# Calculated values for crystals that contain silver: formation energy and elastic constant C44

Collected below are the formation energy and elastic constant C44 of 10 crystals that contain silver, obtained from PBEsol calculations carried out with VASP 6.6.1.

```
crystal,formation energy (eV/atom),C44 (GPa)
LiAgF2 (R-3m),-1.95,0.7
Cs2TiAg2Te4 (P4_2/mcm),-0.72,12.4
K2AgBr3 (P-3m1),-1.34,12.8
TiAlAg (P3m1),-0.08,30.1
Ag3Pd (P-6m2),-0.02,32.4
CuAg2Sn (I-4m2),0.03,37.8
Li2AgSn (F-43m),-0.41,50.3
NiAgSn2 (P-3m1),-0.16,54.8
ZrZnAg2 (Heusler),-0.12,56.5
Co2AgMo (P4/mmm),0.41,101.2
```

No crystal in the table exceeds Co2AgMo in elastic constant C44 (101.2 GPa), and none falls below LiAgF2 (0.7 GPa). A higher elastic constant C44 generally goes along with a higher formation energy in this table. The tendency is not without exceptions. Thus Li2AgSn has a higher elastic constant C44 than TiAlAg (50.3 GPa against 30.1 GPa), yet its formation energy is lower: -0.41 eV/atom compared with -0.08 eV/atom.